The mean nearest-neighbour distance and work function of 13 single layers were calculated with rev-vdW-DF2 in Quantum ESPRESSO and are tabulated below.

| crystal | mean nearest-neighbour distance (Å) | work function (eV) |
|---|---|---|
| CuBr2 | 2.4153 | 6.1 |
| WS2 | 2.4161 | 5.8 |
| HfWSe4 | 2.5838 | 5.7 |
| PdBr2 | 2.6436 | 5.6 |
| TiSe2 | 2.5536 | 5.5 |
| In2GeTe4 | 2.9204 | 5.4 |
| WSe2 | 2.5421 | 5.2 |
| TiPbTe3 | 2.8769 | 5.1 |
| CoTe2 | 2.5571 | 5.1 |
| ReMoS4 | 2.3933 | 4.8 |
| ReWS4 | 2.3969 | 4.6 |
| WTe2 | 2.7347 | 4.6 |
| ReTeSe | 2.6022 | 4.5 |

Of the crystals listed, CuBr2 has the largest work function (6.1 eV) and ReTeSe the smallest work function (4.5 eV). No consistent connection between mean nearest-neighbour distance and work function appears in the table. Averaged over the 3 crystals that contain rhenium, the work function is 4.6 eV, compared with 5.4 eV for the rest. The mean nearest-neighbour distance of HfWSe4 (2.5838 Å) is close to that of ReTeSe (2.6022 Å), while the work function is 5.7 eV and 4.5 eV respectively.